The mean nearest-neighbour distance and band gap of 8 crystals that contain oxygen were calculated with PBE in VASP 6.6.1, and the results are collected in the following table.

```
crystal,mean nearest-neighbour distance (Å),band gap (eV)
KZn4AsO3 (P-6m2),2.122,0.0
Sr6ZnRu2O12 (C2/m),2.122,0.0
MgCoO2 (R3m),1.968,0.0
KLaHf2O6 (Fm-3m),2.235,2.6
CaCuO2 (Cmcm),2.012,0.0
Hf4CO3 (Pmmm),2.257,0.0
PbSb2As2O9 (I4/mmm),2.023,0.0
LiYO2 (P2_1/c),1.996,4.2
```

Among these crystals, Hf4CO3 has the largest mean nearest-neighbour distance (2.257 Å) and MgCoO2 the smallest mean nearest-neighbour distance (1.968 Å). The mean nearest-neighbour distance shows no systematic dependence on the band gap for these crystals.